**Density of states near the Fermi level, degree of spin polarisation near the Fermi level and maximum atomic spin moment across crystals that contain oxygen**

The table collects PBE+U results from VASP for the density of states near the Fermi level, degree of spin polarisation near the Fermi level and maximum atomic spin moment of 12 crystals that contain oxygen. The structures come from a prior relaxation with PBEsol. We take the mean atomic mass from the formula, so it does not depend on the calculations.

| crystal | structure | DOS within 0.2 eV of the Fermi level (states/eV per atom) | degree of spin polarisation (%) | max. spin moment of an atom (μB) | mean atomic mass (u) |
|---|---|---|---|---|---|
| Fe2SeO | R-3m | 0.63 | 58.97 | 3.5 | 51.7 |
| VO2 | rutile | 0.59 | 100.00 | 1.2 | 27.6 |
| TiVO4 | Cmmm | 0.39 | 100.00 | 1.1 | 27.1 |
| Cr2SeO | R-3m | 0.36 | 99.99 | 3.9 | 49.7 |
| LaYCo2O6 | P-3m1 | 0.33 | 45.07 | 3.0 | 44.2 |
| CaCoO2 | P4/mmm | 0.32 | 66.94 | 2.3 | 32.8 |
| La2AlRuO6 | P4/mmm | 0.30 | 22.85 | 0.5 | 50.2 |
| La2HfMnO6 | P4/mmm | 0.30 | 21.88 | 4.3 | 60.7 |
| TiIn3O6 | R3 | 0.25 | 73.41 | 0.5 | 48.8 |
| Mn2SeO | R-3m | 0.17 | 2.53 | 4.5 | 51.2 |
| ZnCoPb2O4 | P4/mmm | 0.14 | 8.99 | 2.6 | 75.3 |
| CaFeO2 | P4/mmm | 0.12 | 16.48 | 3.6 | 32.0 |

The density of states near the Fermi level mostly increases along with the degree of spin polarisation near the Fermi level: a higher degree of spin polarisation near the Fermi level usually comes with a higher density of states near the Fermi level. Compared with Fe2SeO, Cr2SeO has a higher degree of spin polarisation near the Fermi level (99.99 % against 58.97 %) but a lower density of states near the Fermi level (0.36 states/eV per atom against 0.63 states/eV per atom), contrary to the trend.